The table below lists the effective electron mass, band gap and effective hole mass of 14 single layers that contain sulfur, which I calculated with GLLB-SC in GPAW. The crystal structures had been relaxed with PBEsol before these calculations.

```
crystal        electron mass (mₑ)  band gap (eV)  hole mass (mₑ)
GaSbSe2S                     0.37            1.2           0.457
Hf2SnS6                      0.45            2.2           0.475
Ga3Sb3TeSe6S2                0.35            0.8           0.398
PbS                          0.18            2.9           0.191
ZrHfS4                       0.45            2.2           0.301
In2Sb2Te2SeS3                0.56            1.8           0.571
BiSb3S6                      0.19            1.5           0.778
W2SeS3                       0.35            2.5           0.422
As2S3                        0.93            3.5           0.640
Bi2Sb2Te2SeS3                0.19            1.6           0.327
HgSbSe2S                     0.27            1.6           0.318
MoS3                         1.02            0.8           1.360
Ga3Sb3Te2Se6S                0.31            0.5           0.387
HgSbS3                       0.48            2.5           1.032
```

In terms of band gap, As2S3 was at the top with 3.5 eV and Ga3Sb3Te2Se6S at the bottom with 0.5 eV. I could not see any clear link between the effective electron mass and the band gap in these results.